Minimum optical phonon frequency, bulk modulus, elastic constant C13 and elastic constant C44 of crystals of three elements

Using UPET with PET-OMAD-S, I calculated the minimum optical phonon frequency, bulk modulus, elastic constant C13 and elastic constant C44 of 18 crystals of three elements, as listed below.

| crystal | min. optical phonon at Γ (cm⁻¹) | bulk modulus (GPa) | C13 (GPa) | C44 (GPa) |
|---|---|---|---|---|
| TaRh2Ir (P4/mmm) | 126 | 280.9 | 191.94 | 206.72 |
| Y4HfN5 (I4/m) | 77 | 199.6 | 98.88 | 133.45 |
| Hf2SiC (P4/mmm) | −44 | 172.6 | 64.21 | 47.44 |
| Ni2NF (P-4m2) | 164 | 139.8 | 124.25 | 35.17 |
| GePbC2 (P-4m2) | 122 | 132.5 | 91.16 | 91.35 |
| ZrBeSi (P6_3/mmc) | 184 | 132.0 | 60.75 | 128.12 |
| LuAsO4 (I4_1/amd) | 96 | 118.1 | 76.49 | 46.04 |
| Al5InP6 (P31m) | 79 | 78.9 | 42.77 | 32.45 |
| AlInP2 (P-4m2) | 89 | 73.5 | 57.75 | 43.81 |
| SiGe2Pb (P-4m2) | 50 | 54.5 | 39.70 | 31.85 |
| Ga2SbAs (P3m1) | 46 | 51.9 | 24.43 | 24.84 |
| Cd2TeS (P-4m2) | 40 | 48.2 | 40.97 | 18.77 |
| MgSnAs2 (P3m1) | 46 | 44.6 | 25.10 | 15.43 |
| AlInBi2 (P3m1) | 26 | 37.6 | 22.89 | 13.90 |
| BaMg2Sb2 (P-3m1) | 70 | 37.1 | 23.08 | 27.63 |
| Rb3TaO8 (I-42m) | 33 | 32.7 | 20.33 | 8.39 |
| TlBiTe2 (R-3m) | 49 | 31.7 | 22.90 | 29.68 |
| Rb3Lu2P3 (R-3m) | −41 | 24.9 | 13.22 | 1.94 |

Crystals with a higher bulk modulus mostly had a higher elastic constant C13 as well. Hf2SiC and GePbC2 did not fit this. The bulk modulus of Hf2SiC was higher (172.6 GPa against 132.5 GPa), but its elastic constant C13 was lower, 64.21 GPa against 91.16 GPa. Any phonon frequency listed as negative was really an imaginary frequency, and that told us the structure was not stable in this form.